This table collects the calculated density of states near the Fermi level and maximum atomic spin moment of 10 point defects in crystals that contain iron. All values come from r2SCAN+rVV10 calculations carried out in the unnamed plane-wave code. The structures used had previously been relaxed with PBEsol.

```
crystal    crystal structure                                                       defect  DOS within 0.4 eV of the Fermi level (states/eV per atom)  max. spin moment of an atom (μB)
FeCo2Pt                 Pmmm                                 Co vacancy, cell of 31 atoms                                                       0.84                              3.04
Fe2Co3Ni3              P-4m2                                   Mo-doped, cell of 32 atoms                                                       0.66                              3.08
ZrHfFe4                P-6m2                                 Hf vacancy, cell of 35 atoms                                                       0.60                              2.40
FeNi                  P4/mmm                                 Ni vacancy, cell of 31 atoms                                                       0.60                              2.94
MnFeCoNi5             P4/mmm  Co-on-Ni antisite (next to 4 Mn and 8 Ni), cell of 32 atoms                                                       0.59                              3.44
Fe4Ni7Pt5               Cmm2                                                       10% Ir                                                       0.58                              3.35
FeRuBi2O6                 R3                                   Pb-doped, cell of 40 atoms                                                       0.27                              3.71
CaFeSO                P6_3mc                                 Fe vacancy, cell of 31 atoms                                                       0.25                              3.27
Cr2FeO4               spinel                                 Fe vacancy, cell of 27 atoms                                                       0.18                              3.55
Ba2NbFeO6             P4/mmm                                   Pb-doped, cell of 30 atoms                                                       0.11                              3.80
```

The values of maximum atomic spin moment span the interval between the Hf vacancy in ZrHfFe4, with 2.40 μB, and Pb-doped Ba2NbFeO6, with 3.80 μB. On the whole, a larger maximum atomic spin moment goes with a lower density of states near the Fermi level. The Co vacancy in FeCo2Pt is an exception: its maximum atomic spin moment is larger than that of the Hf vacancy in ZrHfFe4 (3.04 μB against 2.40 μB), yet its density of states near the Fermi level is higher (0.84 states/eV per atom against 0.60 states/eV per atom). The Co-on-Ni antisite in MnFeCoNi5 and the Fe vacancy in CaFeSO likewise break the trend. The maximum atomic spin moment of the Co-on-Ni antisite in MnFeCoNi5 is larger, at 3.44 μB compared with 3.27 μB, whereas its density of states near the Fermi level is higher: 0.59 states/eV per atom against 0.25 states/eV per atom for the Fe vacancy in CaFeSO. The mean maximum atomic spin moment is 3.58 μB for the 4 crystals that contain oxygen and 3.04 μB for the remainder.